## Calculated formation energy and mean nearest-neighbour distance of crystals that contain tellurium

Below are calculated values for 9 crystals that contain tellurium. The table gives the formation energy and mean nearest-neighbour distance, computed with OFR2 in VASP.

```
crystal              formation energy (eV/atom)  mean nearest-neighbour distance (Å)
Sr2CaTe3 (P-3m1)                         -1.843                                 3.24
ZrTe (WC type)                           -1.017                                 2.90
ZrTe (NiAs type)                         -0.945                                 2.91
TiTe (NiAs type)                         -0.675                                 2.77
HfTe (NiAs type)                         -0.660                                 2.88
BeTe (zinc blende)                       -0.437                                 2.44
PdPtTe4 (P-3m1)                          -0.392                                 2.70
In3AgAs2Te2 (P-4m2)                      -0.302                                 2.68
Cu2HgSiTe4 (I-42m)                       -0.119                                 2.58
```

In general, a larger mean nearest-neighbour distance goes with a lower formation energy. Compare In3AgAs2Te2 with BeTe. The mean nearest-neighbour distance is 2.68 Å for In3AgAs2Te2 and 2.44 Å for BeTe. The formation energy is -0.302 eV/atom for In3AgAs2Te2 and -0.437 eV/atom for BeTe, so it is higher for the crystal with the larger mean nearest-neighbour distance. Down the group, the formation energy changes direction along the way: TiTe -0.675 eV/atom, ZrTe (NiAs type) -0.945 eV/atom, HfTe -0.660 eV/atom. Cu2HgSiTe4 has the highest formation energy in the table, -0.119 eV/atom. Sr2CaTe3 has the lowest, -1.843 eV/atom.